**Crystals that contain oxygen: density and mean nearest-neighbour distance**

Each row gives density and mean nearest-neighbour distance for one of 10 crystals that contain oxygen. The numbers were calculated with SevenNet-0, using SevenNet.

```
crystal           density (g/cm³)  mean nearest-neighbour distance (Å)
CaCdO2 (P4/mmm)              5.52                                2.395
La3AlO6 (Cmc2_1)             5.69                                2.073
SrMn7O12 (Im-3)              5.15                                2.012
MgZn3O4 (Cc)                 4.78                                1.995
CrFeO3 (R3c)                 4.97                                1.981
MgO (P4_2/mnm)               2.61                                1.976
SbAsO4 (Pnna)                5.49                                1.923
HfTiO4 (Pmn2_1)              4.21                                1.901
Mg4As2O9 (P-3)               4.25                                1.895
GeO2 (C222_1)                3.42                                1.749
```

Of all entries, CaCdO2 has the largest mean nearest-neighbour distance, 2.395 Å. GeO2 has the smallest one, 1.749 Å. A higher density mostly goes with a larger mean nearest-neighbour distance here. SbAsO4 and MgZn3O4 go against this tendency. SbAsO4 has the higher density (5.49 g/cm³ against 4.78 g/cm³), but its mean nearest-neighbour distance is smaller (1.923 Å against 1.995 Å).